## Calculated Young's modulus and density of crystals that contain cadmium

Calculations with PET-MAD-S 1.6 in UPET were carried out for 10 crystals that contain cadmium. The table gives the resulting Young's modulus and density. The column for mean atomic mass requires no calculation of the kind described above. It is determined by the formula.

| crystal | mean atomic mass (u) | Young's modulus (GPa) | density (g/cm³) |
|---|---|---|---|
| CdTe (wurtzite) | 120 | 36 | 5.7 |
| ZnCd2HgTe2Se2 (Pm) | 113 | 43 | 6.2 |
| Zn3Cd3Te4Se2 (P3m1) | 100 | 46 | 5.6 |
| Zn5CdTe3Se3 (P31m) | 88 | 60 | 5.5 |
| Cd12TeSeS10 (P1) | 78 | 42 | 4.9 |
| Cd2SnS3 (P2_1/m) | 73 | 76 | 5.6 |
| CdCu2SnSe2S2 (P1) | 73 | 60 | 5.3 |
| NaLaZn3CdP4 (Pm) | 59 | 91 | 4.8 |
| MgZn2Cd3S6 (P3m1) | 57 | 55 | 4.1 |
| VCdBiO6 (P-1) | 52 | 103 | 6.5 |

The mean atomic mass and the Young's modulus tend to move in opposite directions: where the mean atomic mass is higher, the Young's modulus is mostly lower. The tendency does not hold for Cd2SnS3 and MgZn2Cd3S6. Although the mean atomic mass of Cd2SnS3 is higher (73 u, compared with 57 u), its Young's modulus of 76 GPa is higher than the 55 GPa of MgZn2Cd3S6. Another exception concerns Zn3Cd3Te4Se2 and Cd12TeSeS10. Of the two, Zn3Cd3Te4Se2 has the higher mean atomic mass, 100 u as opposed to 78 u. Its Young's modulus, however, is higher than that of Cd12TeSeS10, at 46 GPa against 42 GPa. VCdBiO6 shows the highest Young's modulus, 103 GPa, whereas CdTe shows the lowest, 36 GPa. For the 5 entries that contain tellurium, the Young's modulus averages 45 GPa. The remaining entries average 77 GPa.